For 9 crystals of four elements I ran SevenNet-0 calculations in SevenNet 0.13.0. The table gives the resulting Young's modulus and transverse speed of sound.

| crystal | structure | Young's modulus (GPa) | transverse speed of sound (km/s) |
|---|---|---|---|
| BaIn2AuGe | I4mm | 23 | 1.02 |
| Na2YTe2F | Cmmm | 41 | 2.03 |
| HfNbRu2Mo4 | P4/mmm | 63 | 1.40 |
| Na2CuW2O8 | P-1 | 67 | 2.08 |
| Al6Ga2SbP7 | Cm | 84 | 3.21 |
| YRu2ReSi2 | Cmmm | 135 | 2.34 |
| Ca2TaSnO6 | P4/mmm | 156 | 3.19 |
| BaSrHf2O6 | Cmmm | 235 | 3.48 |
| TaWCN | P3m1 | 247 | 2.47 |

The Young's modulus ranges from 23 GPa for BaIn2AuGe to 247 GPa for TaWCN. The transverse speed of sound and the Young's modulus tend to rise together in this table. Al6Ga2SbP7 and TaWCN go against this. Al6Ga2SbP7 has the higher transverse speed of sound (3.21 km/s against 2.47 km/s), yet its Young's modulus is lower: 84 GPa against 247 GPa.